# Degrees of spin polarisation near the Fermi level for a set of crystals of space group P4/mmm that contain oxygen

We calculated the degrees of spin polarisation near the Fermi level for 10 crystals of space group P4/mmm that contain oxygen and collected the results in the table below. The method was LDA, and the program was GPAW. We did not relax the structures in this step. They had already been relaxed with PBEsol. Unlike the other columns, the mean atomic mass needed no calculation. We worked it out from the formula.

```
crystal,degree of spin polarisation (%),mean atomic mass (u)
Sr2VMnO6,27,38
SrZrFe2O6,53,39
BaSrRu2O6,8,52
Ba2VSbO6,67,54
CdFeO2,62,50
MgFeO2,59,28
La2AlFeO6,58,46
ZnFeO2,59,38
Ba2TaVO6,30,60
MnFePb2O6,28,62
```

The degree of spin polarisation near the Fermi level was highest for Ba2VSbO6 at 67 % and lowest for BaSrRu2O6 at 8 %. We also compared the degree of spin polarisation near the Fermi level with the mean atomic mass, but in this table the two showed no clear relation. The mean degree of spin polarisation near the Fermi level was 29 % for the 3 crystals that contain strontium and 52 % for all the others.